This table holds the mean nearest-neighbour distance, band gap, electron affinity and ionisation energy of 12 sheets that contain sulfur. All values were computed in GPAW 26.7.0 at the LDA level.

| crystal | form | mean nearest-neighbour distance (Å) | band gap (eV) | electron affinity (eV) | ionisation energy (eV) |
|---|---|---|---|---|---|
| In4Te2SeS | single layer | 2.6174 | 1.4 | 4.38 | 5.8 |
| Hf3Se5S | single layer | 2.5879 | 0.4 | 5.27 | 5.7 |
| Hf2Se3S | single layer | 2.5689 | 0.4 | 5.35 | 5.7 |
| SnS2 | parallel, S over Sn | 2.5509 | 1.2 | 5.65 | 6.8 |
| HfSnS4 | single layer | 2.5193 | 0.2 | 6.47 | 6.6 |
| HfS2 | 3 layers | 2.5114 | 0.8 | 5.51 | 6.4 |
| GeSnSe2S2 | single layer | 2.4773 | 0.3 | 5.71 | 6.0 |
| Zr2PtSnS8 | single layer | 2.4375 | 0.8 | 5.60 | 6.4 |
| Ge4SeS3 | single layer | 2.3986 | 1.1 | 3.50 | 4.6 |
| WS2 | 5 layers | 2.3844 | 0.9 | 4.34 | 5.3 |
| NbReW2S8 | single layer | 2.3766 | 1.8 | 4.30 | 6.1 |
| PtS2 | 2 layers | 2.3634 | 0.7 | 4.95 | 5.6 |

The electron affinity is largest for HfSnS4 (6.47 eV) and smallest for Ge4SeS3 (3.50 eV). The electron affinity and the ionisation energy tend to go together. A larger electron affinity usually comes with a higher ionisation energy. Hf3Se5S and NbReW2S8 go the other way. Although the electron affinity of Hf3Se5S is larger (5.27 eV versus 4.30 eV), its ionisation energy of 5.7 eV is lower than the 6.1 eV found for NbReW2S8. The tendency also breaks for GeSnSe2S2 and HfS2. The electron affinity is larger for GeSnSe2S2 (5.71 eV) than for HfS2 (5.51 eV), yet the ionisation energy is lower for GeSnSe2S2 (6.0 eV) than for HfS2 (6.4 eV). The 4 crystals that contain tin have a mean electron affinity of 5.86 eV, the others one of 4.70 eV.